### Films that contain arsenic: ionisation energy, electron affinity and band gap

For 10 films that contain arsenic we calculated the ionisation energy, electron affinity and band gap with HSE06 in VASP 6.6.1, and the table collects those values. The structures weren't relaxed again. They had been relaxed with PBEsol before.

```
crystal              crystal structure                     film  ionisation energy (eV)  electron affinity (eV)  band gap (eV)
GaInSbAs(11-20)                   P3m1                    4.3 Å                    5.60                     3.4           2.16
AlGa2As3(11-20)                   P3m1                    6.0 Å                    5.54                     4.7           0.82
AlInAsP(11-20)                    P3m1                    6.1 Å                    5.89                     4.2           1.73
GaInAsP(11-20)                     R3m                    4.1 Å                    5.77                     3.3           2.43
AlGaSbAs(11-20)                    R3m                    6.3 Å                    5.31                     4.7           0.59
Al2B2SbAs3(010)                     Cm                    9.3 Å                    5.26                     4.2           1.10
Mg5Si5As8P2(11-20)                   –   10 Å, P at the surface                    5.16                     4.1           1.05
Al2BAs3(010)                         –  11 Å, As at the surface                    5.05                     3.8           1.21
Al3Sb2As(11-20)                   P3m1                   10.6 Å                    5.40                     4.3           1.12
In20As3P15N2(11-20)                  –   10 Å, N at the surface                    5.48                     4.0           1.47
```

For the electron affinity, the 6 crystals that contain aluminium give a mean of 4.3 eV, and all the others a mean of 3.7 eV. A crystal with a larger band gap here usually has a smaller electron affinity, though it isn't a strict rule. If you compare AlInAsP(11-20) with Al2BAs3(010), it goes against the trend. AlInAsP(11-20) has the larger band gap (1.73 eV against 1.21 eV), and still its electron affinity (4.2 eV) is larger than that of Al2BAs3(010) (3.8 eV). Going by the trend, Al3Sb2As(11-20) has the larger band gap, 1.12 eV against 1.05 eV for Mg5Si5As8P2(11-20), so one would expect the usual ordering in electron affinity. It does not hold here either, since 4.3 eV for Al3Sb2As(11-20) is larger than 4.1 eV for Mg5Si5As8P2(11-20).